## Crystals that contain nitrogen: computed effective hole mass and band gap

Calculations with LAK, carried out in VASP, give the effective hole mass and band gap of the 6 crystals that contain nitrogen listed below. Prior to the calculations reported here, each structure was relaxed with PBE. As for the mean atomic mass, it follows from the formula rather than from the calculations.

```json
[
  {"crystal": "Si3N4 (P31c)", "mean atomic mass (u)": 20.04, "hole mass (mₑ)": 1.4, "band gap (eV)": 5.7},
  {"crystal": "Si3N4 (P6_3/m)", "mean atomic mass (u)": 20.04, "hole mass (mₑ)": 1.1, "band gap (eV)": 5.3},
  {"crystal": "Ba2Hf2N3Cl3 (P-4m2)", "mean atomic mass (u)": 78.00, "hole mass (mₑ)": 0.6, "band gap (eV)": 0.7},
  {"crystal": "Sc3AlN4 (R-3m)", "mean atomic mass (u)": 27.23, "hole mass (mₑ)": 0.4, "band gap (eV)": 0.9},
  {"crystal": "LuAlN2 (I4_1/amd)", "mean atomic mass (u)": 57.49, "hole mass (mₑ)": 0.4, "band gap (eV)": 2.1},
  {"crystal": "Sc4Al2GaN7 (I4mm)", "mean atomic mass (u)": 28.68, "hole mass (mₑ)": 0.4, "band gap (eV)": 0.9}
]
```

A tendency can be seen for the mean atomic mass to be lower in crystals whose band gap is larger. An exception to the tendency is found in LuAlN2 and Sc3AlN4, where the band gap is larger for LuAlN2 (2.1 eV versus 0.9 eV) while the mean atomic mass of LuAlN2 is higher (57.49 u versus 27.23 u). Taken on their own, the 3 crystals that contain aluminium give a mean band gap of 1.3 eV, against 3.9 eV for the rest.